## Minimum direct gap, effective electron mass and formation energy of crystals that contain scandium

Here we look at 16 crystals that contain scandium. The table shows their minimum direct gap, effective electron mass and formation energy. We calculated these values with PBEsol, using VASP.

```
crystal    structure  minimum direct gap (eV)  electron mass (mₑ)  formation energy (eV/atom)
Sc5InN6           Cm                    1.795               0.517                      -1.601
ScIn5N6           Cm                    0.432               0.080                      -0.313
ScInAg2S4     P222_1                    1.313               0.290                      -0.764
YScAl2O6       Fm-3m                    1.742               0.630                      -3.162
ScTaO4          Pnc2                    3.571               1.335                      -3.270
ScAl3O6        P-3m1                    4.203               1.892                      -3.185
ScNb2InO8         P2                    3.380               1.809                      -2.771
YSc3B2N6          Cm                    2.277               1.272                      -1.335
ScBiO3           R3c                    3.150               0.729                      -2.462
LaScIn2O6      P-3m1                    2.088               0.353                      -2.511
La2ScAlO6         Pm                    3.844               0.627                      -3.422
ScGaIn4N6       C2/m                    0.469               0.102                      -0.244
Ba3Sc2O6      I4/mmm                    1.978               1.061                      -3.129
ScSbO4          Cmmm                    1.538               0.332                      -2.445
Sc2AlN3        I-4m2                    2.338               0.648                      -1.572
LaSc2S4Br     P4/mmm                    0.678               0.719                      -1.885
```

Now compare the minimum direct gap with the formation energy. Crystals with a larger minimum direct gap mostly have a lower formation energy. This is a tendency, not a strict rule. Take Sc2AlN3 and YScAl2O6 as a counterexample. Their minimum direct gap values are 2.338 eV and 1.742 eV. Their formation energy values are -1.572 eV/atom and -3.162 eV/atom. So Sc2AlN3 has the larger minimum direct gap, but its formation energy is higher. Here is one more case that does not follow the tendency. It concerns YSc3B2N6 and ScSbO4. YSc3B2N6 has a larger minimum direct gap than ScSbO4 (2.277 eV and 1.538 eV). But YSc3B2N6 has a higher formation energy (-1.335 eV/atom and -2.445 eV/atom). The table contains 9 crystals that contain oxygen. For these, the mean formation energy comes to -2.929 eV/atom. For all others it comes to -1.102 eV/atom. Which crystal has the highest formation energy? The answer is ScGaIn4N6, with -0.244 eV/atom. The lowest formation energy is found for La2ScAlO6, with -3.422 eV/atom.

Keep one limit in mind. These calculations do not show whether all of these crystals can be made. Some are known only on paper.